Computed density, formation energy and mean nearest-neighbour distance of crystals of space group P3m1 that contain carbon

The table below contains 9 crystals of space group P3m1 that contain carbon. For each of them it gives the density, formation energy and mean nearest-neighbour distance, which were calculated with r2SCAN+rVV10 using the unnamed code.

```
crystal    density (g/cm³)  formation energy (eV/atom)  mean nearest-neighbour distance (Å)
TiSi2C3                3.6                        0.34                                1.828
HfSi2C3                6.6                        0.41                                1.869
NbSi5C6                3.9                       -0.20                                1.905
Si6GeC5                3.4                       -0.10                                1.924
TiSi3SnC3              4.3                        0.29                                1.995
Zr2TaSiC4              6.4                       -0.17                                2.037
Ti2VCN2                5.6                       -1.51                                2.082
Hf2VCN2               11.4                       -1.48                                2.170
Zr2VCN2                6.8                       -1.46                                2.196
```

The mean nearest-neighbour distance and the formation energy tend to run in opposite directions here: a larger mean nearest-neighbour distance usually comes with a lower formation energy. Not every pair follows the trend. TiSi3SnC3, whose mean nearest-neighbour distance is larger than that of NbSi5C6 (1.995 Å versus 1.905 Å), has a formation energy of 0.29 eV/atom, which is higher than the -0.20 eV/atom found for NbSi5C6. Zr2VCN2 and Ti2VCN2 also go against the tendency. Of the two, Zr2VCN2 has the larger mean nearest-neighbour distance (2.196 Å versus 2.082 Å), and still its formation energy is higher, with -1.46 eV/atom for Zr2VCN2 against -1.51 eV/atom for Ti2VCN2. The mean nearest-neighbour distance ranges from 1.828 Å for TiSi2C3 to 2.196 Å for Zr2VCN2. The mean nearest-neighbour distance neither rises nor falls steadily along Ti2VCN2 2.082 Å, Zr2VCN2 2.196 Å, Hf2VCN2 2.170 Å, even though only one element changes down a group.